Computed mean nearest-neighbour distance, band gap and formation energy: crystals of space group Pmc2_1 that contain oxygen

The table lists the mean nearest-neighbour distance, band gap and formation energy of 11 crystals of space group Pmc2_1 that contain oxygen, as calculated with PBEsol in VASP. Mean atomic masses are taken from the formulas and are not results of the calculations.

| crystal | mean nearest-neighbour distance (Å) | band gap (eV) | mean atomic mass (u) | formation energy (eV/atom) |
|---|---|---|---|---|
| NbWO5 | 1.843 | 0.00 | 51 | -2.3133 |
| CrMoO6 | 1.665 | 1.80 | 30 | -1.7796 |
| ZnCdSnO4 | 2.066 | 0.73 | 51 | -1.4512 |
| TiSiO4 | 1.683 | 3.73 | 23 | -2.9537 |
| AlCoNO | 1.839 | 0.00 | 29 | -1.1208 |
| InCuSnO4 | 2.109 | 0.00 | 52 | -1.2313 |
| InAgSnO4 | 2.129 | 0.00 | 58 | -1.2183 |
| CdCuO2 | 1.995 | 0.00 | 52 | -0.6902 |
| CdCoO2 | 1.996 | 0.00 | 51 | -0.7951 |
| ZnCdGeO4 | 1.981 | 0.96 | 45 | -1.4695 |
| Mg3ZnSi2O8 | 1.763 | 4.13 | 23 | -2.7081 |

Crystals with a higher formation energy tend to have a smaller band gap. An exception is found for ZnCdSnO4 and NbWO5: the formation energy of ZnCdSnO4 is higher (-1.4512 eV/atom against -2.3133 eV/atom), yet its band gap is larger (0.73 eV against 0.00 eV). Averaged over the 4 crystals that contain cadmium, the formation energy is -1.1015 eV/atom. For the remaining crystals, the average is -1.9036 eV/atom. For CdCuO2, a formation energy of -0.6902 eV/atom is calculated, which is the highest in the table. The lowest formation energy is that of TiSiO4, -2.9537 eV/atom.

The band gaps given here were calculated with PBEsol, which usually yields smaller values than measurement.